Volume per atom, density and formation energy of crystals that contain tellurium

The table below lists the volume per atom, density and formation energy of 14 crystals that contain tellurium, as calculated with PBEsol in VASP 6.6.1. Of the quantities listed, only the mean atomic mass is obtained from the formula rather than from the calculations.

```
crystal      structure  volume per atom (Å³)  density (g/cm³)  formation energy (eV/atom)  mean atomic mass (u)
Ta2Te2O9          Fdd2                 13.83              7.0                      -2.010                  58.5
CdSnPbTe3           Cm                 30.47              7.5                      -0.298                 136.9
ZnCd7Te8          P3m1                 33.44              5.8                      -0.368                 117.1
PbBiSbTe4        I-4m2                 34.61              7.2                      -0.096                 149.8
MgZn2TeSe2      Cmc2_1                 25.49              4.8                      -0.742                  73.4
K4Li4TeS3         I4mm                 23.18              2.4                      -1.183                  34.0
Al2CuAgTe4        Ama2                 28.63              5.3                      -0.232                  92.0
GaIn6Te6Se         R3m                 27.93              6.8                      -0.292                 114.5
Zn3PbTe4         P-43m                 32.18              5.9                      -0.235                 114.2
Rh3Te2            Cmcm                 17.62             10.6                      -0.272                 112.8
MnGeTeSe           R3m                 22.16              6.3                      -0.111                  83.5
AlInCdTe2S2         C2                 28.54              4.8                      -0.552                  81.9
AlGaCu2Te4          Pc                 26.86              5.7                      -0.264                  91.8
Pb2TeS            Ima2                 28.94              8.2                      -0.283                 143.5
```

A tendency can be seen in the table: a higher mean atomic mass mostly comes with a larger volume per atom. Compare Rh3Te2 with AlInCdTe2S2. The mean atomic mass is higher for Rh3Te2 (112.8 u, against 81.9 u), while the volume per atom of Rh3Te2 is smaller (17.62 Å³, against 28.54 Å³).

A further exception is found when GaIn6Te6Se is compared with Al2CuAgTe4: GaIn6Te6Se has the higher mean atomic mass (114.5 u against 92.0 u), yet its volume per atom is smaller than that of Al2CuAgTe4 (27.93 Å³ against 28.63 Å³). The volume per atom is largest for PbBiSbTe4, at 34.61 Å³, and smallest for Ta2Te2O9, at 13.83 Å³.